### Films with (001) faces and their ionisation energy, mean nearest-neighbour distance and surface energy

The table lists the ionisation energy, mean nearest-neighbour distance and surface energy of 7 films with (001) faces. All values were calculated with r2SCAN+D3(BJ) in the unnamed code.

| crystal | crystal structure | film | ionisation energy (eV) | mean nearest-neighbour distance (Å) | surface energy (J/m²) |
|---|---|---|---|---|---|
| Sr5TeSe4(001) | I4/m | 12.6 Å | 4.7 | 3.10 | 0.489 |
| Ag2SeO4(001) | Fddd | 15.7 Å | 6.4 | 1.86 | 0.502 |
| Ag2CO3(001) | P2_1/m | 14.8 Å | 6.5 | 1.58 | 0.720 |
| Ba2HfO4(001) | I4/mmm | 13.3 Å | 3.8 | 2.27 | 0.739 |
| SiO2(001) | rutile | 5.3 Å | 8.3 | 1.66 | 1.298 |
| ScN(001) | rock salt | 4.5 Å | 3.4 | 2.13 | 1.638 |
| HfO2(001) | P2_1/c | 5.2 Å | 7.4 | 1.98 | 1.665 |

The mean nearest-neighbour distance and the ionisation energy tend to move in opposite directions. A larger mean nearest-neighbour distance mostly comes with a lower ionisation energy. Sr5TeSe4(001) and ScN(001) do not fit the tendency. Sr5TeSe4(001) has a larger mean nearest-neighbour distance (3.10 Å, against 2.13 Å for ScN(001)). Its ionisation energy is higher all the same (4.7 eV, against 3.4 eV). Sr5TeSe4(001) has the largest mean nearest-neighbour distance here, 3.10 Å. Ag2CO3(001) has the smallest, 1.58 Å.